**Tabulated band gap and mean nearest-neighbour distance of crystals that contain scandium**

This table collects the band gap and mean nearest-neighbour distance of 13 crystals that contain scandium. Each value was calculated in SIESTA 5.4.2 with PBE.

| crystal | structure | band gap (eV) | mean nearest-neighbour distance (Å) |
|---|---|---|---|
| YSc4N5 | I4/mmm | 0.0 | 2.23 |
| Sc5HfFeSb2 | Amm2 | 0.0 | 2.81 |
| ScTe | NiAs type | 0.0 | 2.96 |
| ScSiGe | I-4m2 | 0.0 | 2.58 |
| Sc2GeTe3Se | Imm2 | 0.2 | 2.83 |
| Sc3AlN4 | Pmmm | 0.3 | 2.18 |
| YScAlN3 | Imm2 | 0.6 | 2.18 |
| YSc2InN4 | Cccm | 0.7 | 2.29 |
| Y2Sc3Ga2N7 | Imm2 | 0.8 | 2.23 |
| ScTaSn2O6 | Fm-3m | 1.9 | 2.18 |
| La2ScAlO6 | Fm-3m | 3.2 | 2.09 |
| ScTaO4 | P2/c | 4.0 | 1.97 |
| LuScF6 | P2/m | 5.1 | 2.16 |

YScAlN3 and LuScF6 differ little in mean nearest-neighbour distance (2.18 Å and 2.16 Å) but markedly in band gap (0.6 eV and 5.1 eV). For most pairs of crystals, the one with the larger mean nearest-neighbour distance has the smaller band gap. The comparison of Sc2GeTe3Se with YSc4N5 departs from the trend: the mean nearest-neighbour distance is 2.83 Å for Sc2GeTe3Se and 2.23 Å for YSc4N5, but the band gap is 0.2 eV and 0.0 eV, so Sc2GeTe3Se has the larger value. A mean band gap of 3.0 eV is found for the 3 crystals that contain oxygen, compared with 0.8 eV for the rest.